The table lists the density and band gap of 14 crystals that contain magnesium, calculated with PBE in GPAW.

```
crystal               structure  density (g/cm³)  band gap (eV)
CaMgSi             half-Heusler            2.000            0.7
Mg8Si3Sn                  Pm-3m            2.438            0.0
KMgF3          cubic perovskite            3.007            7.0
LaMg3                     Fm-3m            3.334            0.0
Mg3In                Cu3Au type            3.426            0.0
RbKMg2F6                  Fm-3m            3.482            6.9
MgCd3S4                    Amm2            4.043            1.5
MgGa2C2                   P-6m2            4.430            0.0
MgPbSe2                     R3m            4.907            1.2
MgZn3Cd2O6                   Cm            5.485            0.6
MgZr11Si8                  P4/m            5.584            0.0
Mg3WPb3Sb2O14              P321            6.102            2.6
MgCd3O4                   Pm-3m            6.917            0.0
MgPtO2                     R-3m            8.901            0.0
```

Within this set, the density and the band gap vary largely independently of each other. Of the crystals listed, MgPtO2 has the highest density (8.901 g/cm³) and CaMgSi the lowest (2.000 g/cm³).

With PBE, calculated band gaps typically fall short of the measured ones.